For 13 crystals of space group F-43m, the minimum direct gaps were computed with revPBE. The program used was GPAW 26.7.0. The table summarises the results. Before these calculations were made, the structures were relaxed with PBEsol. The mean atomic mass is included for comparison. It is fixed by the formula and is not a computed result.

| crystal | minimum direct gap (eV) | mean atomic mass (u) |
|---|---|---|
| KCaNbPbO6 | 1.95 | 48 |
| KCaHfNbO6 | 2.57 | 45 |
| ZnWO4 | 5.10 | 52 |
| KCaZrNbO6 | 2.45 | 36 |
| ZnSO4 | 4.65 | 27 |
| KCaNbSnO6 | 3.54 | 39 |
| TiSiO4 | 4.22 | 23 |
| BaSrZrPbO6 | 2.65 | 62 |
| ZnTeO4 | 1.83 | 43 |
| CaLiNbPbO6 | 2.23 | 44 |
| CaLiHfNbO6 | 2.62 | 41 |
| SnSiO4 | 2.97 | 35 |
| BaSrZrHfO6 | 3.52 | 59 |

Among these crystals, the minimum direct gap is largest for ZnWO4 and smallest for ZnTeO4, with values of 5.10 eV and 1.83 eV respectively. We find no clear connection between mean atomic mass and minimum direct gap among these crystals. Of the crystals in the table, 3 contain lead. Their mean minimum direct gap is 2.28 eV, whereas the remaining crystals have a mean of 3.35 eV. Whether all of these crystals can be made is a question that calculations of this kind do not answer. Some of them exist only on paper.